Below are 6 crystals of space group P-42m that contain phosphorus with their minimum optical phonon frequency, estimated Vickers hardness and lattice parameter c. Each value was computed in VASP at the PBE level.

```
crystal    min. optical phonon at Γ (cm⁻¹)  estimated Vickers hardness (GPa)  c (Å)
Ga4SbAsP2                            71.28                              6.15   5.75
Al4Sb2AsP                            73.58                              5.25   5.93
Al4SbAs2P                            85.04                              5.72   5.80
Al4SbAsP2                            86.98                              5.95   5.75
B4Sb2AsP                            134.92                             15.72   5.01
B4SbAs2P                            158.68                             17.58   4.86
```

A higher estimated Vickers hardness usually goes with a smaller lattice parameter c in this table. Among the 3 crystals that contain aluminium, the mean estimated Vickers hardness is 5.64 GPa. Among the others it is 13.15 GPa. Of all entries, B4SbAs2P shows the highest estimated Vickers hardness, 17.58 GPa. At the other end is Al4Sb2AsP, with 5.25 GPa.